The table lists the maximum atomic spin moment and gap between filled and empty levels of 14 manganese-doped crystals. We calculate all values with HSE06 in the unnamed code.

| crystal | crystal structure | defect | max. spin moment of an atom (μB) | gap between filled and empty levels (eV) |
|---|---|---|---|---|
| ZrO2 | P2_1/c | Mn-doped, cell of 24 atoms | 2.78 | 3.33 |
| BaSi2 | Pnma | Mn-doped, cell of 24 atoms | 4.37 | 0.56 |
| InGaZnO4 | R3m | Mn-doped, cell of 28 atoms | 4.28 | 1.68 |
| Ge3N4 | P6_3/m | Mn-doped, cell of 42 atoms | 2.64 | 1.54 |
| GeO2 | P3_121 | Mn-doped, cell of 27 atoms | 2.51 | 2.98 |
| Si3N4 | P31c | Mn-doped, cell of 56 atoms | 2.63 | 1.98 |
| Sc4C3 | I-43d | Mn-doped, cell of 28 atoms | 3.68 | 0.00 |
| SnO2 | Pa-3 | Mn-doped, cell of 48 atoms | 2.90 | 2.92 |
| Mg2PN3 | Cmc2_1 | Mn-doped, cell of 48 atoms | 4.22 | 4.36 |
| MgSiN2 | Pna2_1 | Mn-doped, cell of 32 atoms | 4.22 | 4.60 |
| In2Si2O7 | C2/m | Mn-doped, cell of 33 atoms | 3.55 | 3.25 |
| ZnTe | zinc blende | Mn-doped, cell of 32 atoms | 4.61 | 2.10 |
| ScVO4 | I4_1/a | Mn-doped, cell of 24 atoms | 1.69 | 3.18 |
| ZnS | zinc blende | Mn-doped, cell of 32 atoms | 4.45 | 3.12 |

Sorting the crystals by maximum atomic spin moment does not bring the gap between filled and empty levels into any clear order. Mn-doped InGaZnO4 and Mn-doped MgSiN2 have nearly the same maximum atomic spin moment (4.28 μB and 4.22 μB), but their gaps between filled and empty levels differ clearly (1.68 eV and 4.60 eV).